Calculated density and mean nearest-neighbour distance of crystals that contain gallium

Calculated with SevenNet-l3i5 in SevenNet 0.13.0, the density and mean nearest-neighbour distance of 9 crystals that contain gallium are set out below. The mean atomic mass is not a calculated result but follows from the formula.

```json
[
  {"crystal": "GaB2PN2 (P3m1)", "density (g/cm³)": 4.427, "mean atomic mass (u)": 25.1, "mean nearest-neighbour distance (Å)": 1.7017},
  {"crystal": "GaCuF4 (Cmmm)", "density (g/cm³)": 4.509, "mean atomic mass (u)": 34.9, "mean nearest-neighbour distance (Å)": 1.9647},
  {"crystal": "Al4GaInP6 (C222)", "density (g/cm³)": 3.054, "mean atomic mass (u)": 39.9, "mean nearest-neighbour distance (Å)": 2.3987},
  {"crystal": "GaP (R-3m)", "density (g/cm³)": 3.989, "mean atomic mass (u)": 50.3, "mean nearest-neighbour distance (Å)": 2.3131},
  {"crystal": "YGaIn2N4 (Cm)", "density (g/cm³)": 5.952, "mean atomic mass (u)": 55.5, "mean nearest-neighbour distance (Å)": 2.0835},
  {"crystal": "BaGaCu2 (R-3m)", "density (g/cm³)": 6.016, "mean atomic mass (u)": 83.5, "mean nearest-neighbour distance (Å)": 2.6819},
  {"crystal": "GaAlSb2 (Pmn2_1)", "density (g/cm³)": 4.723, "mean atomic mass (u)": 85.1, "mean nearest-neighbour distance (Å)": 2.6789},
  {"crystal": "GaIn2Bi2P (I-4m2)", "density (g/cm³)": 6.254, "mean atomic mass (u)": 124.7, "mean nearest-neighbour distance (Å)": 2.7218},
  {"crystal": "GaIr (Pnma)", "density (g/cm³)": 14.078, "mean atomic mass (u)": 131.0, "mean nearest-neighbour distance (Å)": 2.5235}
]
```

Crystals with a higher mean atomic mass tend to have a higher density as well. One departure from the tendency involves Al4GaInP6 and GaB2PN2. Although Al4GaInP6 has the higher mean atomic mass of the two, at 39.9 u against 25.1 u, its density of 3.054 g/cm³ is lower than the 4.427 g/cm³ of GaB2PN2. The atoms of Al4GaInP6 are heavier than those of GaB2PN2, yet Al4GaInP6 is less dense. The explanation is the volume per atom, 21.67 Å³ for Al4GaInP6 against 9.40 Å³ for GaB2PN2, since density is the mean atomic mass divided by that volume. The density ranges from 3.054 g/cm³ for Al4GaInP6 to 14.078 g/cm³ for GaIr.